Bulk modulus and volume per atom of crystals that contain palladium

We calculated bulk modulus and volume per atom for 12 crystals that contain palladium with PBEsol, using VASP 6.6.1, and put the results in the table below.

\begin{tabular}{lrr}
\hline
crystal & bulk modulus (GPa) & volume per atom (Å³) \\
\hline
Sr2PdSe3 (Immm) & 50.0 & 26.27 \\
In4NiPd (P4/mmm) & 92.1 & 20.32 \\
Ba2PdO3 (Immm) & 100.1 & 16.97 \\
ScPdAs (half-Heusler) & 120.6 & 18.51 \\
Pd3PtS4 (Fmmm) & 122.4 & 18.36 \\
PdPtS2 (I4\_122) & 130.5 & 18.34 \\
NiPd (P6/mmm) & 163.0 & 14.38 \\
TiPdSi2 (Pmmm) & 165.8 & 13.83 \\
Ti3Pd5 (P4/mmm) & 183.5 & 15.02 \\
AuPd (CsCl type) & 185.3 & 15.78 \\
MnCoNiPd (Pmm2) & 187.8 & 12.20 \\
TaPd (R-3m) & 215.3 & 16.02 \\
\hline
\end{tabular}

Crystals with a higher bulk modulus mostly have a smaller volume per atom. TaPd and TiPdSi2 don't follow the trend. The bulk modulus of TaPd is 215.3 GPa, that of TiPdSi2 165.8 GPa, yet TaPd has the larger volume per atom: 16.02 Å³ against 13.83 Å³. Of all the crystals listed, TaPd comes out with the highest bulk modulus, 215.3 GPa, while Sr2PdSe3 has the lowest, 50.0 GPa.